Below, the table shows the ionisation energy, band gap and electron affinity of 8 films that contain carbon, as we calculate them with PBE in CP2K 2026.2. We first relax all structures with PBEsol and then carry out the calculations on them.

```
crystal,crystal structure,film,ionisation energy (eV),band gap (eV),electron affinity (eV)
KLaC2O6(010),C2/m,5.0 Å,6.306,3.997,2.3
SnC(11-20),wurtzite,"5.3 Å, H-capped",4.811,3.160,1.7
ZrSiC2(11-20),P6_3mc,8.2 Å,3.692,0.917,2.8
TiSiC2(11-20),P6_3mc,6.4 Å,4.486,0.845,3.6
Y2SeC(11-20),–,"7 Å, Se at the surface",3.307,0.780,2.5
Ga4C3(11-20),R-3m,8.4 Å,4.429,0.412,4.0
Ge3C(11-20),P3m1,3.6 Å,4.629,0.401,4.2
Si2GeC(100),Pmn2_1,8.4 Å,4.891,0.352,4.5
```

Crystals with a larger band gap tend to have a smaller electron affinity. KLaC2O6(010) does not follow this trend. Its band gap is larger than that of SnC(11-20) (3.997 eV against 3.160 eV), but its electron affinity is larger (2.3 eV against 1.7 eV). Of all the crystals here, Si2GeC(100) shows the largest electron affinity, at 4.5 eV, while SnC(11-20) shows the smallest electron affinity, at 1.7 eV.